# Table of formation energy, mean nearest-neighbour distance and maximum zone-centre phonon frequency without LO shift for crystals that contain tantalum

We calculated the formation energy, mean nearest-neighbour distance and maximum zone-centre phonon frequency without LO shift of 15 crystals that contain tantalum with SevenNet-0 as implemented in SevenNet 0.13.0, and the values are collected in the table. Unlike the other columns, the mean atomic mass was derived from the chemical formula rather than from the calculations.

| crystal | structure | formation energy (eV/atom) | mean atomic mass (u) | mean nearest-neighbour distance (Å) | max. phonon at Γ, no LO shift (cm⁻¹) |
|---|---|---|---|---|---|
| TaRh6Mo | P-6m2 | −0.446 | 111.80 | 2.72 | 191.88 |
| Rb3TaNb2O9 | Cm | −2.467 | 51.14 | 2.11 | 833.37 |
| LaTaFe4Si4 | C2/m | −0.535 | 65.56 | 2.34 | 473.08 |
| Mg2TaN3 | C2/m | −1.155 | 45.26 | 2.15 | 628.57 |
| ScTaMnCo | P4mm | −0.274 | 84.94 | 2.63 | 263.95 |
| YScTa2O8 | Cm | −3.179 | 51.98 | 1.99 | 900.50 |
| TaNbMoP3 | R3 | −0.824 | 77.12 | 2.51 | 298.84 |
| KLiTaNbO6 | R3 | −2.561 | 41.59 | 2.01 | 897.55 |
| Hf2Ta3CrSb2 | Pm | −0.048 | 149.42 | 2.72 | 211.12 |
| ZrHf2Ta3Sb2 | Pm | −0.190 | 154.32 | 2.77 | 211.77 |
| NaLiTa2O6 | Amm2 | −2.660 | 48.78 | 1.99 | 869.02 |
| Zr2HfTaO8 | P-4m2 | −3.155 | 55.82 | 2.07 | 580.48 |
| Ta5As6 | P6_3/mcm | −0.424 | 123.12 | 2.61 | 219.26 |
| TaAlPb2O6 | Fm-3m | −2.238 | 71.83 | 2.13 | 811.33 |
| Ta2WN3 | Amm2 | −0.699 | 97.96 | 2.21 | 489.39 |

The maximum zone-centre phonon frequency without LO shift was highest for YScTa2O8 (900.50 cm⁻¹) and lowest for TaRh6Mo (191.88 cm⁻¹). Crystals with a higher maximum zone-centre phonon frequency without LO shift generally had a smaller mean nearest-neighbour distance, although the trend was not strict. Compared with Zr2HfTaO8, TaAlPb2O6 had a higher maximum zone-centre phonon frequency without LO shift (811.33 cm⁻¹ against 580.48 cm⁻¹) but a larger mean nearest-neighbour distance (2.13 Å against 2.07 Å), contrary to the trend. Grouping the crystals showed that the 6 that contain oxygen had an average maximum zone-centre phonon frequency without LO shift of 815.38 cm⁻¹, while the remaining ones had an average of 331.98 cm⁻¹.